# Ionisation energy and minimum direct gap of films with (010) faces

This table covers ionisation energy and minimum direct gap for 11 films with (010) faces. The numbers come from calculations. They were run in GPAW with HSE06@PBE. A separate method was used for the structures. They were relaxed with PBEsol first.

| crystal | crystal structure | film | ionisation energy (eV) | minimum direct gap (eV) |
|---|---|---|---|---|
| Si5Sn(010) | Imm2 | 11.9 Å, H-capped | 4.6 | 1.234 |
| NaLiSb2Se4(010) | Cm | 14.3 Å | 4.9 | 0.587 |
| HfO2(010) | P2_1/c | 7.7 Å | 4.9 | 3.348 |
| Ga2InP3(010) | Imm2 | 17.7 Å | 5.7 | 2.163 |
| ZnCd2SeS2(010) | Imm2 | 6.1 Å | 6.2 | 2.575 |
| Al3InN4(010) | Cm | 6.4 Å | 6.4 | 2.951 |
| TeO2(010) | P2_12_12_1 | 9.9 Å | 6.5 | 4.141 |
| CaC2(010) | C2/c | 4.1 Å | 6.7 | 4.992 |
| Li2HfO3(010) | C2/c | 8.9 Å | 6.8 | 4.827 |
| Nb2O5(010) | Pmmn | 6.4 Å | 7.0 | 4.749 |
| CaPbF4(010) | P2_1/m | 3.8 Å | 8.1 | 6.500 |

There is a trend here. Where the minimum direct gap is larger, the ionisation energy is mostly higher as well. HfO2(010) and ZnCd2SeS2(010) break this trend. HfO2(010) has the larger minimum direct gap of the two, 3.348 eV against 2.575 eV. Yet its ionisation energy is lower: 4.9 eV against 6.2 eV. The same kind of exception appears with CaC2(010) and Nb2O5(010). CaC2(010) has the larger minimum direct gap of the two. It has 4.992 eV, and Nb2O5(010) has 4.749 eV. The ionisation energy of CaC2(010) is nonetheless lower. CaC2(010) has 6.7 eV, and Nb2O5(010) has 7.0 eV. Among these crystals, CaPbF4(010) has the largest minimum direct gap. NaLiSb2Se4(010) has the smallest one.